### Computed elastic constant C11, bulk modulus and band gap, crystals of four elements

Calculated elastic constant C11, bulk modulus and band gap for 9 crystals of four elements are tabulated here. Method: PBEsol, program: VASP 6.6.1.

\begin{tabular}{lrrrr}
\hline
crystal & structure & C11 (GPa) & bulk modulus (GPa) & band gap (eV) \\
\hline
NaAsTeSe & R3m & 82.8 & 39.13 & 0.83 \\
Cs2AgAsCl6 & P4/mmm & 72.2 & 29.86 & 0.00 \\
Cs2NaYCl6 & Fm-3m & 42.9 & 20.82 & 5.04 \\
CsTlICl & P4mm & 23.5 & 11.90 & 2.46 \\
Tl2HgSiTe4 & I-42m & 36.7 & 27.11 & 0.17 \\
AlGaBiSb & P3m1 & 83.3 & 46.73 & 0.00 \\
TiInFeCo & F-43m & 304.7 & 189.72 & 0.00 \\
Ba2HfNbO6 & P4/mmm & 355.8 & 179.21 & 0.00 \\
BeCd2Te2Se & I-4m2 & 79.9 & 50.53 & 0.94 \\
\hline
\end{tabular}

Ba2HfNbO6 has the highest elastic constant C11 (355.8 GPa), CsTlICl the lowest (23.5 GPa). Crystals with a higher bulk modulus mostly have a higher elastic constant C11. Tl2HgSiTe4 and Cs2NaYCl6 run against this: Tl2HgSiTe4 has the higher bulk modulus (27.11 GPa against 20.82 GPa), yet its elastic constant C11 is lower, 36.7 GPa against 42.9 GPa. Averaged over the 3 crystals that contain chlorine, the elastic constant C11 is 46.2 GPa, against 157.2 GPa for the remaining ones. PBEsol usually gives band gaps below the measured values.